Below are 12 crystals that contain yttrium with their density and formation energy. Every value comes from a MACE-MPA-0 calculation in MACE.

```
crystal       structure  density (g/cm³)  formation energy (eV/atom)
YMg2        cubic Laves            2.889                       −0.09
YCoNi4             Cmmm            7.714                       −0.26
YGaO3               R32            5.501                       −2.72
Y2Mn2AlSb          Amm2            5.628                       −0.34
Y4Hf3SnO14         R-3m            7.053                       −3.48
Y2ScAlO6             Cm            4.048                       −3.41
LaYH6O6             P-6            4.051                       −2.10
Y2MgGeO6         P4/mmm            5.527                       −2.72
Y2ScInN4           P2/m            6.079                       −1.26
YRe2SiC            Cmcm           10.611                       −0.50
Cs2Y2S3O             Pm            4.226                       −2.02
NaYC2O6              C2            3.080                       −2.28
```

Knowing the formation energy of a crystal here says little about its density.